# Table: change in volume per atom, distance to the site's neighbours and density of states near the Fermi level of point defects in crystals that contain aluminium

Each row of the table is one of 6 point defects in crystals that contain aluminium. The columns hold change in volume per atom, distance to the site's neighbours and density of states near the Fermi level, and these were computed in the unnamed plane-wave code with HSE03.

| crystal | crystal structure | defect | change in volume (%) | mean distance to neighbours (Å) | DOS within 0.4 eV of the Fermi level (states/eV per atom) |
|---|---|---|---|---|---|
| AlPt3 | I4/mcm | Si-doped, cell of 32 atoms | -0.02 | 2.7401 | 0.405 |
| Ti3AlC | Pm-3m | Pb-doped, cell of 40 atoms | 0.78 | 3.0007 | 0.531 |
| TaAlCo2 | Heusler | Zr-doped, cell of 32 atoms | 0.99 | 2.6307 | 0.317 |
| AlCo | CsCl type | Cu-doped, cell of 32 atoms | 1.12 | 2.4727 | 0.274 |
| Ti2AlC | P6_3/mmc | S-doped, cell of 32 atoms | 2.00 | 2.2524 | 0.351 |
| AlNi | CsCl type | Sn-doped, cell of 32 atoms | 4.00 | 2.6934 | 0.277 |

Compare the columns for change in volume per atom and density of states near the Fermi level. Where the change in volume per atom is larger, the density of states near the Fermi level is mostly lower. Pb-doped Ti3AlC and Si-doped AlPt3 go against this tendency. Pb-doped Ti3AlC has the larger change in volume per atom of the two (0.78 % and -0.02 %), but its density of states near the Fermi level of 0.531 states/eV per atom is higher than that of Si-doped AlPt3, which is 0.405 states/eV per atom. The largest change in volume per atom in this set belongs to Sn-doped AlNi, and the smallest change in volume per atom belongs to Si-doped AlPt3. Their values are 4.00 % and -0.02 %.